### Summary of substitution energy, distance to the site's neighbours and change in volume per atom in point defects in crystals that contain carbon

Below are substitution energy, distance to the site's neighbours and change in volume per atom of 17 point defects in crystals that contain carbon, all computed with MACE-MPA-0 using MACE 0.3.16.

| crystal | crystal structure | defect | substitution energy (eV) | mean distance to neighbours (Å) | change in volume (%) |
|---|---|---|---|---|---|
| Y3TlC | Pm-3m | Ga-doped, cell of 40 atoms | 0.0 | 3.43 | -0.5 |
| KAuC2N2 | R-3 | Ba-doped, cell of 36 atoms | -2.1 | 2.83 | 2.2 |
| SrHfC3N6 | R3 | La-doped, cell of 44 atoms | -0.7 | 2.51 | -1.1 |
| SnGeSiC | P6_3mc | Al-doped, cell of 32 atoms | 0.7 | 2.49 | 0.4 |
| Si6GeC5 | Cm | Sb-doped, cell of 48 atoms | 1.6 | 2.45 | 1.3 |
| Zr2HfCN2 | P-3m1 | P-doped, cell of 24 atoms | 0.9 | 2.45 | 2.9 |
| Hf5C2N3 | C2/m | S-doped, cell of 30 atoms | 2.0 | 2.45 | 2.6 |
| Hf3CN2 | P-3m1 | S-doped, cell of 24 atoms | 2.2 | 2.44 | 3.3 |
| Ti4AlGaC2 | P-6m2 | Si-doped, cell of 32 atoms | 3.5 | 2.34 | 3.0 |
| Zr2CS | P6_3/mmc | N-doped, cell of 32 atoms | -1.2 | 2.32 | -0.4 |
| Ti3CN2 | P-3m1 | S-doped, cell of 24 atoms | 2.3 | 2.32 | 4.5 |
| Nb4PC2S | P-6m2 | B-doped, +2.4% biaxial strain in the (0001) plane, cell of 32 atoms | -0.5 | 2.28 | 0.1 |
| HfTaC2 | R-3m | Ti-doped, cell of 28 atoms | 0.4 | 2.25 | -1.1 |
| Si7C | P-43m | B-doped, cell of 32 atoms | 0.3 | 1.73 | -2.9 |
| CuCSN | P6_3mc | Se-doped, cell of 32 atoms | 2.0 | 1.71 | 3.9 |
| C | P6_3/mmc | P-doped, cell of 48 atoms | 3.6 | 1.70 | 2.4 |
| Si2GeSnC2 | Imm2 | B-doped, cell of 30 atoms | 0.7 | 1.61 | -2.2 |

Values of substitution energy run from -2.1 eV (Ba-doped KAuC2N2) up to 3.6 eV (P-doped C). Crystals whose substitution energy is higher tend to have a larger change in volume per atom as well. One case against the tendency is B-doped Si2GeSnC2 versus Ba-doped KAuC2N2: substitution energy 0.7 eV against -2.1 eV, but change in volume per atom -2.2 % against 2.2 %, so the change in volume per atom of B-doped Si2GeSnC2 is smaller. P-doped C is another exception: its substitution energy is higher than that of Se-doped CuCSN (3.6 eV against 2.0 eV), yet its change in volume per atom is smaller (2.4 % against 3.9 %). These defects carry no charge, and their energies assume atoms exchanged with the pure elements.